# Surface energy, density of states near the Fermi level, work function and mean nearest-neighbour distance of films with (100) faces

Here is a table of 13 films with (100) faces with their surface energy, density of states near the Fermi level, work function and mean nearest-neighbour distance, all calculated with PBEsol in VASP.

| crystal | crystal structure | film | surface energy (J/m²) | DOS within 0.2 eV of the Fermi level (states/eV per atom) | work function (eV) | mean nearest-neighbour distance (Å) |
|---|---|---|---|---|---|---|
| CuSe2(100) | Pnnm | 5.0 Å | 0.52 | 0.58 | 5.09 | 2.36 |
| Ni4SiGe(100) | Pmn2_1 | 7.5 Å | 1.98 | 0.66 | 5.01 | 2.34 |
| Si2Ge2SnC(100) | Imm2 | 5.6 Å | 1.16 | 0.30 | 4.80 | 2.10 |
| Ni2Cu5(100) | C2/m | 4.1 Å | 2.07 | 0.91 | 4.64 | 2.40 |
| NiPdSn2(100) | Pmn2_1 | 3.9 Å | 1.21 | 0.79 | 4.47 | 2.51 |
| ZrCoNiSi2(100) | I-4m2 | 3.7 Å | 2.42 | 0.68 | 4.42 | 2.24 |
| TiTaSi3Ge(100) | C2 | 6.3 Å | 2.11 | 0.58 | 4.38 | 2.56 |
| CdAg3(100) | Pnnm | 5.0 Å | 0.92 | 0.39 | 4.37 | 2.84 |
| CoAg2Sn(100) | P4/nmm | 4.1 Å | 1.22 | 1.09 | 4.36 | 2.57 |
| TiW2(100) | Fmmm | 6.3 Å | 3.47 | 1.27 | 3.97 | 2.60 |
| Ti2Mo2CN(100) | Imm2 | 8.4 Å | 2.20 | 0.86 | 3.84 | 2.02 |
| Ti2Mo3(100) | C2/m | 12.7 Å | 2.50 | 1.16 | 3.51 | 2.58 |
| CaGa(100) | Cmcm | 7.9 Å | 0.81 | 0.58 | 3.05 | 2.83 |

Of all the entries, TiW2(100) comes out with the highest density of states near the Fermi level (1.27 states/eV per atom) and Si2Ge2SnC(100) with the lowest (0.30 states/eV per atom). Crystals with a higher surface energy tend to have a higher density of states near the Fermi level as well, though this is a tendency rather than a strict rule.

An example that does not fit is ZrCoNiSi2(100) against CoAg2Sn(100): 2.42 J/m² against 1.22 J/m² in surface energy, but 0.68 states/eV per atom against 1.09 states/eV per atom in density of states near the Fermi level, so the density of states near the Fermi level of ZrCoNiSi2(100) is lower. NiPdSn2(100) and TiTaSi3Ge(100) break the pattern as well. Although TiTaSi3Ge(100) has the higher surface energy (2.11 J/m², compared with 1.21 J/m² for NiPdSn2(100)), its density of states near the Fermi level of 0.58 states/eV per atom is lower than the 0.79 states/eV per atom of NiPdSn2(100). Among the crystals, 3 contain germanium. Their average density of states near the Fermi level is 0.51 states/eV per atom, against 0.83 states/eV per atom for the rest of the table.